Overview of the calculated maximum atomic spin moment and gap between filled and empty levels of point defects in crystals that contain sulfur

Listed below are the maximum atomic spin moment and gap between filled and empty levels of 8 point defects in crystals that contain sulfur, as calculated with PBEsol in SIESTA. The calculations were carried out on structures that had already been relaxed with PBE.

```
crystal  crystal structure                               defect  max. spin moment of an atom (μB)  gap between filled and empty levels (eV)
MnCd2S3               P3m1           Se-doped, cell of 24 atoms                              4.62                                      0.48
CdS               wurtzite           Mn-doped, cell of 36 atoms                              4.50                                      0.90
MnGa2S4                I-4                               10% Zn                              4.44                                      0.00
CoSO4                 Cmcm           Cl-doped, cell of 36 atoms                              2.58                                      0.11
BaS2                  C2/c                             6.25% As                              0.58                                      0.02
MgCdS2                P3m1         Mg vacancy, cell of 35 atoms                              0.34                                      0.00
Sn2Se3S                  –    Al-doped, sheet, cell of 36 atoms                              0.06                                      0.00
AlAgS2               I-42d  Ag-on-Al antisite, cell of 32 atoms                              0.00                                      0.00
```

The crystals Mn-doped CdS and MnGa2S4 with 10% Zn have nearly the same maximum atomic spin moment (4.50 μB and 4.44 μB) but clearly different gaps between filled and empty levels (0.90 eV and 0.00 eV). In most cases, the gap between filled and empty levels is larger where the maximum atomic spin moment is larger. Counter to the trend, MnGa2S4 with 10% Zn shows a gap between filled and empty levels of 0.00 eV, which is smaller than the 0.02 eV found for BaS2 with 6.25% As, even though MnGa2S4 with 10% Zn has the larger maximum atomic spin moment (4.44 μB against 0.58 μB). When the table is divided into the 3 crystals that contain cadmium and the others, mean gaps between filled and empty levels of 0.46 eV and 0.03 eV are found, respectively.